The volume per atom and density in this table were calculated for 8 crystals of space group R-3m with PBE. The calculations were run in VASP 6.6.1. The column for mean atomic mass needs no calculation, since it follows from the chemical formula.

```
crystal   volume per atom (Å³)  mean atomic mass (u)  density (g/cm³)
Al4C3                    11.65                  20.6              2.9
InP3                     20.78                  51.9              4.2
Al3Cu2                   14.38                  41.6              4.8
ZrHfS4                   19.39                  66.3              5.7
VSe                      18.32                  65.0              5.9
Mn2Ni3O5                 10.00                  36.6              6.1
CsPt2Se3                 30.04                 126.7              7.0
LaLuH6                    9.29                  40.0              7.1
```

Of all entries, LaLuH6 has the smallest volume per atom at 9.29 Å³, and CsPt2Se3 the largest at 30.04 Å³. Crystals with a higher mean atomic mass mostly also have a larger volume per atom. LaLuH6 goes against this trend. Its mean atomic mass is higher than that of Al4C3, 40.0 u against 20.6 u. Yet its volume per atom is smaller, 9.29 Å³ against 11.65 Å³.